Density of states near the Fermi level and formation energy in a set of crystals that contain titanium

I used GPAW with r2SCAN to calculate the density of states near the Fermi level and formation energy of 10 crystals that contain titanium, and the table lists the results. Unlike the other columns, the mean atomic mass was not calculated but derived from the formula of each crystal.

| crystal | structure | DOS within 0.2 eV of the Fermi level (states/eV per atom) | mean atomic mass (u) | formation energy (eV/atom) |
|---|---|---|---|---|
| Ti3TaW4 | Cmmm | 1.08 | 132.49 | 0.02 |
| TiNbCu6 | Pmm2 | 0.48 | 65.26 | −0.01 |
| TiTa2MoSi4 | Pmm2 | 0.41 | 77.26 | −0.29 |
| MgTiInC | P-6m2 | 0.29 | 49.75 | −0.38 |
| Ti3Al2Mo | P-3m1 | 0.39 | 48.92 | −0.43 |
| TiNbC2 | R-3m | 0.30 | 41.20 | −0.90 |
| Ti3MoN2 | Imm2 | 0.67 | 44.59 | −1.16 |
| Ti2NbMoN4 | Cmmm | 0.47 | 42.58 | −1.28 |
| Na2TiCrO6 | P4/mmm | 0.21 | 24.18 | −2.14 |
| TiNbO4 | Cmmm | 0.58 | 34.13 | −3.04 |

Crystals with a higher formation energy mostly have a higher mean atomic mass as well. The tendency does not hold for TiNbCu6 and TiTa2MoSi4. The formation energy is −0.01 eV/atom for TiNbCu6 and −0.29 eV/atom for TiTa2MoSi4, so it is higher for TiNbCu6, whereas the mean atomic mass of TiNbCu6 (65.26 u) is lower than that of TiTa2MoSi4 (77.26 u). The formation energy ranges from −3.04 eV/atom for TiNbO4 to 0.02 eV/atom for Ti3TaW4.